Using VASP at the LDA level, we calculated the shear modulus and bulk modulus of 11 crystals of four elements. The results are tabulated below.

| crystal | shear modulus (GPa) | bulk modulus (GPa) |
|---|---|---|
| AlGa2InO6 (R3) | 96.76 | 222.07 |
| SrTi2SnO6 (Fm-3m) | 110.73 | 203.37 |
| YSc2InN4 (P4/mmm) | 130.81 | 202.39 |
| ScZnAlO4 (R3m) | 73.20 | 200.97 |
| Ba3ZrHf2O9 (P4/mmm) | 110.62 | 182.87 |
| Ca2ZrSnO6 (P4/mmm) | 89.84 | 177.05 |
| ScInCu2O4 (C2/m) | 40.12 | 152.18 |
| AlB3As2P2 (R3m) | 95.56 | 129.31 |
| AlIn4As2P3 (R3m) | 33.28 | 69.04 |
| CsPbBrCl2 (P4/mmm) | 10.11 | 28.15 |
| Cs2SnPbI6 (P4/m) | 7.05 | 20.92 |

- Sorting the table by bulk modulus shows the shear modulus generally increasing as well, with some exceptions.
- The tendency does not hold for AlGa2InO6 and YSc2InN4. The bulk modulus is 222.07 GPa for AlGa2InO6 and 202.39 GPa for YSc2InN4, while the shear modulus is 96.76 GPa and 130.81 GPa respectively, so the shear modulus of AlGa2InO6 is lower.
- YSc2InN4 tops the table for shear modulus with 130.81 GPa, while Cs2SnPbI6 comes last with 7.05 GPa.

The calculations cannot confirm that all of these crystals can be made. Some have so far been described only on paper.